This table holds calculated band gap, effective hole mass and effective electron mass for 9 crystals of three elements. The method is SCAN, and the program is GPAW. Structures were relaxed beforehand with PBEsol.

```
crystal           band gap (eV)  hole mass (mₑ)  electron mass (mₑ)
Zn3CdO4 (P-43m)            0.66           0.371                0.12
AlGaO3 (R3c)               4.60           1.531                0.34
ZnSiN2 (P3m1)              1.13           0.719                0.26
Zn3BeS4 (P3m1)             3.23           0.526                0.24
Si3GeO8 (C2)               5.45           2.376                0.58
Al3P2N (P3m1)              0.48           0.387                0.21
LiGe2N3 (Cmc2_1)           3.40           0.827                0.31
SrPb3Te4 (Pm-3m)           0.96           0.115                0.14
Al3GaO6 (R3)               5.58           1.835                0.40
```

Of all entries, Si3GeO8 has the largest effective electron mass (0.58 mₑ) and Zn3CdO4 the smallest (0.12 mₑ). Crystals with a larger effective hole mass mostly have a larger effective electron mass as well.

Compare Zn3CdO4 with SrPb3Te4. With 0.371 mₑ, Zn3CdO4 has the larger effective hole mass (against 0.115 mₑ), yet its effective electron mass of 0.12 mₑ is smaller than the 0.14 mₑ of SrPb3Te4. The 4 crystals that contain oxygen have a mean effective electron mass of 0.36 mₑ. The others average 0.23 mₑ.